For 14 crystals that contain germanium, the table gives the degree of spin polarisation near the Fermi level, formation energy and density of states near the Fermi level as calculated with PBE. The calculations were run in CP2K 2026.2.

```
crystal             degree of spin polarisation (%)  formation energy (eV/atom)  DOS within 0.2 eV of the Fermi level (states/eV per atom)
MnCo2Ge (Heusler)                              93.4                      −0.233                                                        0.3
V3GeS4O (P-6m2)                                66.7                      −0.602                                                        0.6
Co2NiGe (Heusler)                              56.6                      −0.061                                                        1.1
Co2PdGe (Heusler)                              56.2                       0.027                                                        1.0
Ti3V3Si2Ge (P-62m)                             50.6                      −0.542                                                        1.0
Y2TiGe2 (P4/mbm)                               36.0                      −0.744                                                        0.8
CoGe2 (CdI2 type)                              29.5                       0.098                                                        0.6
FeGe (NiAs type)                               23.9                       0.020                                                        0.5
Co2SiGe (Pmn2_1)                               22.6                      −0.272                                                        0.4
Fe3Ge (Cu3Au type)                             21.6                      −0.080                                                        0.7
TiCr2Ge6 (C222)                                10.1                      −0.026                                                        0.4
Ti3Co3Si2Ge (P-6)                               9.1                      −0.687                                                        0.8
Co2CuGe2 (Pmma)                                 8.1                      −0.136                                                        0.5
Ti2TaCo3Ge3 (Amm2)                              3.3                      −0.462                                                        0.7
```

The degree of spin polarisation near the Fermi level ranges from 3.3 % for Ti2TaCo3Ge3 to 93.4 % for MnCo2Ge. Comparing the degree of spin polarisation near the Fermi level with the density of states near the Fermi level, there is no clear relation between them for this set of crystals.